## Survey of films that contain carbon with respect to surface energy and work function

Calculations with r2SCAN in the unnamed plane-wave code were carried out for 16 films that contain carbon. The table gives the resulting surface energy and work function.

| crystal | crystal structure | film | surface energy (J/m²) | work function (eV) |
|---|---|---|---|---|
| WMo2C3(11-20) | P-6m2 | 7.2 Å | 3.70 | 4.408 |
| TaNb2CN2(010) | Imm2 | 4.4 Å | 1.37 | 3.145 |
| WMoSi2C4(11-20) | P3m1 | 6.2 Å | 2.15 | 4.718 |
| TaNbC(11-20) | P3m1 | 6.2 Å | 3.54 | 3.448 |
| HfTa2NbC4(010) | C2/m | 6.3 Å | 3.51 | 3.906 |
| TaV2MoC4(010) | C2/m | 7.5 Å | 3.14 | 4.306 |
| SiC(11-20) | R-3m | 10.8 Å | 2.75 | 4.900 |
| Ti2CN(110) | P4/mmm | 8.6 Å | 1.56 | 3.442 |
| Ta6C2N(11-20) | P312 | 8.1 Å | 3.69 | 3.724 |
| Zr2CN(110) | P4/mmm | 9.2 Å | 1.56 | 2.885 |
| Ti3MoSi2C6(100) | C2 | 4.8 Å | 1.64 | 4.245 |
| Zr3NbC2N2(11-20) | R-3m | 6.4 Å | 3.09 | 3.213 |
| HfMoCN(11-20) | P3m1 | 7.4 Å | 2.75 | 4.061 |
| TaMoCN(11-20) | P3m1 | 5.9 Å | 2.57 | 3.777 |
| ScNbC2(11-20) | R-3m | 8.0 Å | 3.18 | 3.769 |
| Ta2Nb4C3(100) | C2/m | 8.1 Å | 3.74 | 3.648 |

The work function ranges from 2.885 eV for Zr2CN(110) to 4.900 eV for SiC(11-20). Sorting the crystals by surface energy does not bring out any consistent trend in the work function. The 3 crystals that contain silicon have a mean work function of 4.621 eV, compared with 3.672 eV for the remaining ones. TaV2MoC4(010) and Zr3NbC2N2(11-20) have nearly the same surface energy (3.14 J/m² and 3.09 J/m²), yet their work functions differ clearly, at 4.306 eV and 3.213 eV.